Calculations with PBEsol in the unnamed plane-wave code were carried out for 9 oxygen interstitials, and the resulting maximum shift of a host atom and gap between filled and empty levels are tabulated below.

| crystal | crystal structure | defect | max. shift of a host atom (Å) | gap between filled and empty levels (eV) |
|---|---|---|---|---|
| ZrHfO4 | I-4m2 | O interstitial, cell of 31 atoms | 0.718 | 4.2 |
| MgH2 | Imma | O interstitial, cell of 73 atoms | 1.327 | 3.0 |
| ScTaPb2O6 | Amm2 | O interstitial, cell of 31 atoms | 0.743 | 2.6 |
| BaSrTi2O6 | Pmm2 | O interstitial, cell of 31 atoms | 0.955 | 1.9 |
| ScGa5N6 | R3 | O interstitial, cell of 25 atoms | 0.597 | 1.9 |
| Sc2Ga5InN8 | P-42m | O interstitial, cell of 33 atoms | 0.616 | 1.6 |
| In2O3 | Ia-3 | O interstitial, cell of 41 atoms | 0.996 | 0.7 |
| BaCuN | C2/c | O interstitial, cell of 37 atoms | 0.277 | 0.0 |
| CsLuAsBr | P-6m2 | O interstitial, cell of 33 atoms | 1.767 | 0.0 |

For the crystals listed here, the gap between filled and empty levels cannot be predicted from the maximum shift of a host atom in any clear way.